Crystals of space group F222: mean nearest-neighbour distance and formation energy

For each of 8 crystals of space group F222, mean nearest-neighbour distance and formation energy are given. These were obtained with PBEsol, run in VASP 6.6.1.

| crystal | mean nearest-neighbour distance (Å) | formation energy (eV/atom) |
|---|---|---|
| Zn2CuAuSi2 | 2.4898 | 0.0808 |
| CdHgAs4 | 2.5324 | 0.0160 |
| ZrWSi4 | 2.5497 | -0.4824 |
| TiWSi4 | 2.5032 | -0.5358 |
| HfWSi4 | 2.5414 | -0.4627 |
| HfVAl2Sb2 | 2.7624 | -0.1807 |
| TiMoSi4 | 2.5032 | -0.6141 |
| TiNbGe4 | 2.6207 | -0.4734 |

Zn2CuAuSi2 has the highest formation energy in the table, at 0.0808 eV/atom. TiMoSi4 has the lowest, at -0.6141 eV/atom. Knowing the mean nearest-neighbour distance of a crystal here says little about its formation energy.

The mean nearest-neighbour distance of CdHgAs4 (2.5324 Å) is close to that of HfWSi4 (2.5414 Å). Their formation energy, however, is 0.0160 eV/atom and -0.4627 eV/atom respectively. The mean formation energy is -0.5411 eV/atom for the 3 crystals that contain titanium and -0.2058 eV/atom for all others.